Crystals of space group P3m1: calculated volume per atom and minimum direct gap

The following table gives calculated volume per atom and minimum direct gap for 8 crystals of space group P3m1. The calculations used AM05 and were carried out in VASP. The mean atomic mass is listed for reference only. It is taken from the formula and was not calculated.

| crystal | volume per atom (Å³) | minimum direct gap (eV) | mean atomic mass (u) |
|---|---|---|---|
| AlGaBN3 | 9.2 | 3.40 | 25 |
| MgZnO2 | 11.9 | 1.80 | 30 |
| RbLiSO | 23.0 | 0.95 | 35 |
| SiGe | 21.5 | 0.77 | 50 |
| Ga3AsP2 | 21.0 | 1.24 | 58 |
| La3YO6 | 15.4 | 3.97 | 60 |
| GaAlAs2 | 22.9 | 0.73 | 62 |
| SnC | 16.1 | 0.88 | 65 |

The volume per atom spans a range from 9.2 Å³ for AlGaBN3 up to 23.0 Å³ for RbLiSO. In most rows, a larger volume per atom is paired with a smaller minimum direct gap. Treat this as a tendency, not a rule. A counterexample: RbLiSO (volume per atom 23.0 Å³, minimum direct gap 0.95 eV) and SiGe (volume per atom 21.5 Å³, minimum direct gap 0.77 eV). The volume per atom of RbLiSO is larger, yet its minimum direct gap is larger.